What follows are calculated minimum direct gap and density for 12 crystals of space group P3m1. I did the calculations in VASP at the rev-vdW-DF2 level.

| crystal | minimum direct gap (eV) | density (g/cm³) |
|---|---|---|
| SrGaSiH | 1.103 | 4.17 |
| MgPbS2 | 1.562 | 4.36 |
| Ge3SnI8 | 1.606 | 5.07 |
| Zr3Se5S | 0.853 | 5.24 |
| Ge3TeSeS | 0.539 | 5.35 |
| ScGe2SbSe5 | 0.652 | 5.41 |
| CdIBr | 2.015 | 5.42 |
| BePbSeS | 0.696 | 5.60 |
| SnPb3I8 | 1.936 | 5.79 |
| HfSn2Se4S2 | 0.850 | 5.94 |
| WMoTeS3 | 1.180 | 7.13 |
| W2TeSe2S | 0.844 | 9.02 |

CdIBr comes out on top in minimum direct gap at 2.015 eV, while Ge3TeSeS sits at the bottom with 0.539 eV. In this table, density does not follow minimum direct gap in any consistent direction. I find almost equal minimum direct gaps for Zr3Se5S and W2TeSe2S, 0.853 eV and 0.844 eV, yet the density is 5.24 g/cm³ for one and 9.02 g/cm³ for the other.